## Calculated volume per atom and net spin moment per atom of crystals that contain chromium

The volume per atom and net spin moment per atom reported here for 6 crystals that contain chromium are calculated values. They were obtained with VASP, using PBE+U.

```
crystal     structure  volume per atom (Å³)  net moment per atom (μB)
LiCr2F7          C2/c                 11.70                      0.60
SrLiCrF6        P-31c                 14.03                      0.33
Mg2CrAs2O9       Iba2                 14.69                      0.14
CrInO3           Pnma                 11.04                      0.00
KNa2CrO3     P4_2/mnm                 16.43                      0.00
Ca3CrCdO6        R-3c                 12.67                      0.00
```

Within this set, the net spin moments per atom and volumes per atom show no evident correlation.